Calculated mean nearest-neighbour distances of crystals of space group P3m1

The values in the table were not taken from experiment but calculated with GFN1-xTB in tblite: they gave the mean nearest-neighbour distances of 12 crystals of space group P3m1. The column for mean atomic mass did not come from the calculations. It was worked out from the formula.

| crystal | mean atomic mass (u) | mean nearest-neighbour distance (Å) |
|---|---|---|
| B3AsN2 | 23 | 1.65 |
| B4SbN3 | 26 | 1.65 |
| Al3Ga3SbP5 | 47 | 2.42 |
| Al8As7P | 48 | 2.40 |
| AlGa3In2P6 | 54 | 2.44 |
| Si5Ge6Sn | 58 | 2.47 |
| SiGe15 | 70 | 2.50 |
| Ga2In2SbAsP2 | 78 | 2.52 |
| Ge5Sn | 80 | 2.50 |
| In6SbAs4P | 95 | 2.63 |
| In6SbAs5 | 99 | 2.65 |
| SiSn7 | 107 | 2.74 |

When the crystals were compared by mean atomic mass and by mean nearest-neighbour distance, a higher mean atomic mass was mostly matched by a larger mean nearest-neighbour distance. This did not hold for Al8As7P and Al3Ga3SbP5. Although the mean atomic mass was higher for Al8As7P (48 u) than for Al3Ga3SbP5 (47 u), the mean nearest-neighbour distance of Al8As7P (2.40 Å) was smaller than that of Al3Ga3SbP5 (2.42 Å).